# Volume per atom and density in a set of crystals that contain molybdenum

We calculated the volume per atom and density of 17 crystals that contain molybdenum with MACE-MPA-0, using MACE. The results are summarized in the table. The column for mean atomic mass needs no calculation, since the formula determines it.

```json
[
  {"crystal": "HfNb2MoN4 (P2/m)", "volume per atom (Å³)": 11.018, "mean atomic mass (u)": 65, "density (g/cm³)": 9.73},
  {"crystal": "Al2Fe3Mo3C2 (P-4m2)", "volume per atom (Å³)": 12.336, "mean atomic mass (u)": 53, "density (g/cm³)": 7.18},
  {"crystal": "Zn2MoSiO7 (Cm)", "volume per atom (Å³)": 12.725, "mean atomic mass (u)": 33, "density (g/cm³)": 4.35},
  {"crystal": "Fe2MoB4 (Immm)", "volume per atom (Å³)": 8.192, "mean atomic mass (u)": 36, "density (g/cm³)": 7.26},
  {"crystal": "GaMoAs (I4mm)", "volume per atom (Å³)": 15.349, "mean atomic mass (u)": 80, "density (g/cm³)": 8.68},
  {"crystal": "WMo3 (P4/mmm)", "volume per atom (Å³)": 15.757, "mean atomic mass (u)": 118, "density (g/cm³)": 12.43},
  {"crystal": "Mo6As5P (P-62m)", "volume per atom (Å³)": 15.592, "mean atomic mass (u)": 82, "density (g/cm³)": 8.71},
  {"crystal": "Ba2MgMoO6 (Fm-3m)", "volume per atom (Å³)": 13.793, "mean atomic mass (u)": 49, "density (g/cm³)": 5.91},
  {"crystal": "TiVMoN3 (Imm2)", "volume per atom (Å³)": 9.413, "mean atomic mass (u)": 39, "density (g/cm³)": 6.96},
  {"crystal": "Cr3Mo3CN5 (P3m1)", "volume per atom (Å³)": 9.584, "mean atomic mass (u)": 44, "density (g/cm³)": 7.59},
  {"crystal": "MoO3 (ReO3 type)", "volume per atom (Å³)": 14.259, "mean atomic mass (u)": 36, "density (g/cm³)": 4.19},
  {"crystal": "K3MoI6 (Fm-3m)", "volume per atom (Å³)": 46.218, "mean atomic mass (u)": 97, "density (g/cm³)": 3.50},
  {"crystal": "VMoC2 (P-3m1)", "volume per atom (Å³)": 9.976, "mean atomic mass (u)": 43, "density (g/cm³)": 7.11},
  {"crystal": "MoSb2 (Pnnm)", "volume per atom (Å³)": 23.730, "mean atomic mass (u)": 113, "density (g/cm³)": 7.92},
  {"crystal": "VW3MoC4N (Cm)", "volume per atom (Å³)": 10.026, "mean atomic mass (u)": 76, "density (g/cm³)": 12.59},
  {"crystal": "TaW2MoSi6Ge2 (I4mm)", "volume per atom (Å³)": 14.104, "mean atomic mass (u)": 80, "density (g/cm³)": 9.40},
  {"crystal": "WMoSi3Ge (Amm2)", "volume per atom (Å³)": 13.939, "mean atomic mass (u)": 73, "density (g/cm³)": 8.67}
]
```

On the whole, the mean atomic mass and the volume per atom rise together: a higher mean atomic mass mostly goes with a larger volume per atom. Compare VW3MoC4N with MoO3: the mean atomic mass is 76 u for VW3MoC4N and 36 u for MoO3, so VW3MoC4N has the higher mean atomic mass. Its volume per atom, however, is smaller, 10.026 Å³ against 14.259 Å³.

A further case is Cr3Mo3CN5 compared with Zn2MoSiO7. Although Cr3Mo3CN5 has the higher mean atomic mass (44 u versus 33 u), its volume per atom is smaller, at 9.584 Å³ versus 12.725 Å³. The volume per atom ranges from 8.192 Å³ for Fe2MoB4 to 46.218 Å³ for K3MoI6.